Calculation results for crystals that contain molybdenum, Poisson's ratio, density and transverse speed of sound

This table holds calculated Poisson's ratio, density and transverse speed of sound for 12 crystals that contain molybdenum. The method was PET-MAD-S 1.6, run in UPET 0.3.1.

```
crystal,Poisson's ratio,density (g/cm³),transverse speed of sound (km/s)
IrMoO5 (Pmma),0.37,7.585,2.79
Mo3Si5C8 (P3m1),0.28,4.841,4.77
TaMo3C4 (Pm-3m),0.36,10.138,3.01
Ti2WMoC4 (C2/m),0.26,8.609,4.16
ZrTa2MoSi2 (Fmm2),0.25,10.274,3.03
NbMo4 (Fmmm),0.28,9.779,2.98
AgMo (Cmmm),0.37,10.236,2.07
TaMoC2 (P-6m2),0.24,11.380,3.77
Hf2WMoSi4 (Pmm2),0.30,9.551,2.82
W2Mo3N5 (P-6m2),0.34,11.913,3.03
AlMo3 (P4/mmm),0.35,8.559,2.72
W3Mo5 (P2/m),0.29,13.473,2.75
```

No clear trend links the Poisson's ratio to the density in these crystals. TaMo3C4 and ZrTa2MoSi2 have nearly the same density, 10.138 g/cm³ and 10.274 g/cm³. Their Poisson's ratio differs clearly, 0.36 against 0.25. The density is highest for W3Mo5 and lowest for Mo3Si5C8. The values are 13.473 g/cm³ and 4.841 g/cm³. Averaged over the 3 crystals that contain silicon, the density is 8.222 g/cm³. Averaged over the others, it is 10.186 g/cm³.